This table gives calculated band gap, electron affinity and ionisation energy for 8 films that contain oxygen. The method is HSEsol, and the calculations were done in VASP. Before these calculations, the structures had been relaxed with HSE06.

| crystal | crystal structure | film | band gap (eV) | electron affinity (eV) | ionisation energy (eV) |
|---|---|---|---|---|---|
| CaAl2O4(010) | P2_1/m | 3.8 Å | 5.151 | 1.265 | 6.42 |
| GaSiO3(11-20) | P-31m | 7.0 Å | 4.626 | 3.560 | 8.19 |
| NbAlO4(010) | P2_12_12 | 9.9 Å | 3.905 | 3.788 | 7.69 |
| ZnMoO4(001) | P2/c | 7.3 Å | 3.789 | 4.852 | 8.64 |
| ZnAlNO(100) | Pca2_1 | 5.5 Å | 3.272 | 2.864 | 6.14 |
| Mg2ZnCdO4(11-20) | P3m1 | 5.0 Å | 3.063 | 3.345 | 6.41 |
| SnO2(101) | rutile | 13.3 Å | 2.248 | 6.106 | 8.35 |
| KTlO(010) | C2/m | 7.2 Å | 2.055 | 2.004 | 4.06 |

The electron affinity ranges from 1.265 eV for CaAl2O4(010) to 6.106 eV for SnO2(101). Where the ionisation energy is higher, the electron affinity is mostly larger too. Compare CaAl2O4(010) with ZnAlNO(100). With 6.42 eV against 6.14 eV, CaAl2O4(010) has the higher ionisation energy. Its electron affinity, however, is smaller, at 1.265 eV against 2.864 eV.